The table below lists the maximum gap near the Fermi level and defect formation energy of 17 point defects in crystals that contain silicon, all calculated with PBEsol in GPAW.

```
crystal    crystal structure                                                                               defect  max. gap near the Fermi level (eV)  defect formation energy (eV)
Zr2SiGeO8                I-4                                    Ge-on-Zr antisite (site 2 of 2), cell of 24 atoms                               1.719                          8.17
Si3Ge3N8                P31c                                                    Ge interstitial, cell of 29 atoms                               1.835                          4.02
SiO2                      P1                                            O vacancy (site 4 of 8), cell of 23 atoms                               4.792                          1.36
SnSiO4                  Cmmm  O vacancy (next to 2 Si), +1.5% biaxial strain in the (001) plane, cell of 23 atoms                               2.212                          3.69
SiGe5N8                  I-4                                                    Cu interstitial, cell of 29 atoms                               2.040                          5.70
Hf2SiSnO8               Imm2                                            O vacancy (site 4 of 4), cell of 23 atoms                               2.069                          4.12
HfSi2GeO8               Pmm2                                                     H interstitial, cell of 25 atoms                               2.766                          2.01
Si3PbO8                   C2                                                     F interstitial, cell of 25 atoms                               3.256                          0.07
Si2Ge                  P-3m1                                                     F interstitial, cell of 25 atoms                               0.326                         −1.62
GeSiC2                   R3m                                                   C-on-Si antisite, cell of 28 atoms                               1.290                          3.84
Si2GeN4                 Imma                                                  Si-on-Ge antisite, cell of 28 atoms                               2.087                         −2.62
In2SiGeO7                 Cm                                                    In interstitial, cell of 34 atoms                               1.255                          3.21
Si3SnC4                P-43m                                                         Si vacancy, cell of 31 atoms                               1.236                          7.58
SiGe                    P3m1                          Si-on-Ge antisite (next to 3 Ge and 1 Si), cell of 32 atoms                               0.344                         −0.08
SiC                     Amm2              H interstitial, +3% biaxial strain in the (001) plane, cell of 33 atoms                               0.229                          0.88
Si2PbC3               P6_3mc                                     C-on-Si antisite (site 2 of 2), cell of 36 atoms                               0.352                          4.61
Si3Ge                     Cm                                                     H interstitial, cell of 25 atoms                               0.325                          1.38
```

Of all the crystals listed, the Ge-on-Zr antisite in Zr2SiGeO8 has the highest defect formation energy (8.17 eV) and the Si-on-Ge antisite in Si2GeN4 the lowest (−2.62 eV). We see no clear connection between the maximum gap near the Fermi level and the defect formation energy among these crystals.